# Calculated effective hole mass, elastic constant C11 and transverse speed of sound of crystals that contain sulfur

We calculate the effective hole mass, elastic constant C11 and transverse speed of sound of 13 crystals that contain sulfur. We use PBEsol and run the calculations in Quantum ESPRESSO. The table below shows the results.

| crystal | structure | hole mass (mₑ) | C11 (GPa) | transverse speed of sound (km/s) |
|---|---|---|---|---|
| AlPS4 | I-4 | 0.884 | 45.74 | 2.638 |
| Ba3SeS2 | P-3m1 | 0.532 | 75.66 | 2.311 |
| Cd2TeS | P-4m2 | 0.143 | 77.06 | 1.653 |
| Sr3SeS2 | P-3m1 | 0.511 | 91.53 | 2.833 |
| YTlS2 | R-3m | 0.308 | 92.66 | 2.229 |
| CdPb2S3 | P-3m1 | 0.452 | 100.18 | 1.908 |
| Zn3CdSeS3 | P3m1 | 0.340 | 104.38 | 2.384 |
| SrCa2S3 | P-3m1 | 0.481 | 107.03 | 3.554 |
| ZnBeS2 | P3m1 | 0.548 | 142.55 | 3.591 |
| MgSiS3 | R-3 | 0.662 | 162.76 | 4.002 |
| Al4SeC2S | I-4 | 0.429 | 169.38 | 4.465 |
| ZrSO | P2_13 | 0.629 | 211.20 | 3.292 |
| Al2CS | P-4m2 | 0.451 | 246.08 | 4.994 |

As a rule, a higher transverse speed of sound comes with a higher elastic constant C11. The rule is a tendency, not a law. An exception is AlPS4 against CdPb2S3. Its transverse speed of sound is higher (2.638 km/s against 1.908 km/s), yet its elastic constant C11 is lower (45.74 GPa against 100.18 GPa).

Sr3SeS2 and Zn3CdSeS3 give one more counterexample. Here Sr3SeS2 has the higher transverse speed of sound: 2.833 km/s versus 2.384 km/s. But the elastic constant C11 of Sr3SeS2 is 91.53 GPa, and that value is lower than the 104.38 GPa of Zn3CdSeS3. Group the crystals. Those that contain cadmium (3 of them) average 1.982 km/s in transverse speed of sound. The remaining ones average 3.391 km/s. The transverse speed of sound of Al2CS is 4.994 km/s. This is the highest value here. The lowest value belongs to Cd2TeS, at 1.653 km/s.